## Films that contain aluminium and their calculated density of states near the Fermi level and work function

Using SIESTA at the PBE level, the density of states near the Fermi level and work function were computed for 18 films that contain aluminium, and the table below reports them. A prior relaxation with PBEsol provided the crystal structures on which these calculations are based.

| crystal | crystal structure | film | DOS within 0.2 eV of the Fermi level (states/eV per atom) | work function (eV) |
|---|---|---|---|---|
| HfAl3(111) | Cu3Au type | 21.1 Å | 0.40 | 4.16 |
| Al3CoRhRu(010) | Amm2 | 6.2 Å | 0.77 | 4.57 |
| Al3Ag(001) | C2/m | 4.8 Å | 0.38 | 4.01 |
| TiTaAl4(010) | Amm2 | 3.9 Å | 0.68 | 3.86 |
| Al3CoNi2(10-10) | P-3m1 | 7.0 Å | 0.59 | 4.24 |
| AlGaNiRu(110) | P4mm | 8.4 Å | 0.54 | 4.61 |
| TiAlCoNi(110) | P4mm | 4.1 Å | 0.80 | 4.12 |
| TiAlRu2(110) | Heusler | 17.0 Å | 0.75 | 4.38 |
| CaAl2Si2(11-20) | P-3m1 | 6.2 Å | 0.28 | 3.91 |
| AlIr(110) | CsCl type | 10.6 Å | 0.32 | 4.90 |
| Ti5Al2Sb8(101) | – | 11 Å, Al at the surface | 0.56 | 3.82 |
| Ta2AlC(11-20) | R-3m | 9.2 Å | 0.55 | 3.39 |
| AlGaNiPd(110) | P4mm | 8.3 Å | 0.46 | 4.57 |
| AlCo3B2(010) | – | 11 Å, Al at the surface | 0.67 | 2.88 |
| SrAl2Ga2(010) | Imm2 | 8.9 Å | 0.44 | 3.40 |
| AlFe(110) | CsCl type | 8.0 Å | 0.90 | 4.38 |
| AlNi(10-10) | R-3m | 6.2 Å | 0.62 | 4.13 |
| Li5Al4(10-10) | P-3m1 | 15.4 Å | 0.27 | 3.09 |

Within this set of crystals, the density of states near the Fermi level does not depend on the work function in any evident manner.